Calculations with PBE+U, run in VASP, gave the net spin moment per atom and formation energy of 10 crystals that contain europium, which are listed in the table. No calculation was needed for the mean atomic mass, which followed from the formula. These calculations did not show whether all of these crystals can be made, and some of them exist only on paper.

| crystal | net moment per atom (μB) | mean atomic mass (u) | formation energy (eV/atom) |
|---|---|---|---|
| Eu2In8Pd (P4/mmm) | 0.0 | 121 | −0.388 |
| Eu2Al3Cd6 (R-3c) | 0.0 | 96 | −0.215 |
| EuTa2Nb4O16 (Amm2) | 0.3 | 50 | −3.196 |
| Ca2EuAl3Si3 (P6_3/mmc) | 0.8 | 44 | −0.412 |
| Eu2MgMoO6 (Fm-3m) | 1.4 | 52 | −2.870 |
| EuY2Ni (Pnma) | 1.9 | 97 | −0.120 |
| KEu2GaP2 (Ibam) | 2.3 | 79 | −0.541 |
| Eu4Mg3Ga2Sn3 (P6_3/mmc) | 2.5 | 98 | −0.340 |
| Eu3ZnCo3 (Cmcm) | 2.7 | 100 | 0.057 |
| Eu2ZnP2 (Cmc2_1) | 2.8 | 86 | −0.975 |

Across the table, the formation energy was generally higher for crystals whose mean atomic mass was higher. The tendency did not hold for Eu2In8Pd and EuY2Ni. Although the mean atomic mass of Eu2In8Pd was higher (121 u, compared with 97 u), its formation energy came out lower (−0.388 eV/atom, compared with −0.120 eV/atom). Another exception was found for Eu2MgMoO6 and Ca2EuAl3Si3. Although the mean atomic mass of Eu2MgMoO6 was higher (52 u, compared with 44 u for Ca2EuAl3Si3), its formation energy of −2.870 eV/atom was lower than the −0.412 eV/atom of Ca2EuAl3Si3. The highest formation energy in the table was found for Eu3ZnCo3 (0.057 eV/atom), the lowest formation energy for EuTa2Nb4O16 (−3.196 eV/atom).